Table of gap between filled and empty levels and maximum atomic spin moment for fluorine interstitials

Listed below are the calculated gap between filled and empty levels and maximum atomic spin moment of 12 fluorine interstitials. The calculations were done with PBE in CP2K 2026.2. All structures were taken from an earlier relaxation with PBEsol.

\begin{tabular}{lrrrr}
\hline
crystal & crystal structure & defect & gap between filled and empty levels (eV) & max. spin moment of an atom (μB) \\
\hline
Ca2Ti2MnO8 & C2/m & F interstitial, cell of 27 atoms & 0.00 & 2.6 \\
Ca6MnN5 & P6\_3/mcm & F interstitial, cell of 25 atoms & 0.00 & 1.8 \\
Ba2ZrHfO6 & P4/mmm & F interstitial, cell of 31 atoms & 0.24 & 0.6 \\
RbKAl2F8 & Cmmm & F interstitial, cell of 25 atoms & 1.19 & 0.6 \\
ScNb2InO8 & P2 & F interstitial, cell of 25 atoms & 1.27 & 0.6 \\
Hf3TiO8 & I-42m & F interstitial, cell of 25 atoms & 1.22 & 0.5 \\
LiAlO2 & R-3m & F interstitial, −0.75\% biaxial strain in the (0001) plane, cell of 29 atoms & 1.49 & 0.5 \\
SnO2 & P4\_2/mnm & F interstitial, cell of 25 atoms & 0.62 & 0.3 \\
ZrHfTiGeO8 & I-4 & F interstitial, cell of 25 atoms & 0.15 & 0.2 \\
AlGaO3 & R32 & F interstitial, cell of 41 atoms & 0.00 & 0.2 \\
Li2TaNbO6 & R3 & F interstitial, cell of 41 atoms & 0.00 & 0.2 \\
Zr3HfO8 & Pmm2 & F interstitial, cell of 25 atoms & 0.00 & 0.1 \\
\hline
\end{tabular}

We find no clear connection between the gap between filled and empty levels and the maximum atomic spin moment for these crystals.